For 6 crystals that contain oxygen, we collect here the band gap and maximum atomic spin moment as calculated with r2SCANh using VASP. Before these calculations, all structures were relaxed with PBE. The mean atomic mass in the table requires no calculation, since it follows from the formula.

```json
[
  {"crystal": "ZrHf2MoO8", "structure": "Amm2", "band gap (eV)": 2.689, "mean atomic mass (u)": 56.0, "max. spin moment of an atom (μB)": 1.8},
  {"crystal": "SrNbCrSnO6", "structure": "F-43m", "band gap (eV)": 2.695, "mean atomic mass (u)": 44.7, "max. spin moment of an atom (μB)": 2.8},
  {"crystal": "SrNbCrPbO6", "structure": "F-43m", "band gap (eV)": 2.850, "mean atomic mass (u)": 53.6, "max. spin moment of an atom (μB)": 2.8},
  {"crystal": "SrMnO3", "structure": "P6_3/mmc", "band gap (eV)": 2.094, "mean atomic mass (u)": 38.1, "max. spin moment of an atom (μB)": 2.9},
  {"crystal": "BaSrMn2O6", "structure": "P6_3/mmc", "band gap (eV)": 2.003, "mean atomic mass (u)": 43.1, "max. spin moment of an atom (μB)": 2.9},
  {"crystal": "BaMnO3", "structure": "P6_3/mmc", "band gap (eV)": 1.929, "mean atomic mass (u)": 48.1, "max. spin moment of an atom (μB)": 3.0}
]
```

Of all entries, BaMnO3 shows the largest maximum atomic spin moment, 3.0 μB, and ZrHf2MoO8 the smallest, 1.8 μB. There is a general trend for the band gap to be smaller where the maximum atomic spin moment is larger. Still, there are departures from the trend, such as SrNbCrPbO6 and ZrHf2MoO8. Here SrNbCrPbO6 has the larger maximum atomic spin moment, at 2.8 μB against 1.8 μB, while its band gap is larger, at 2.850 eV against 2.689 eV. The mean maximum atomic spin moment is 2.9 μB among the 3 crystals that contain manganese and 2.5 μB among the rest.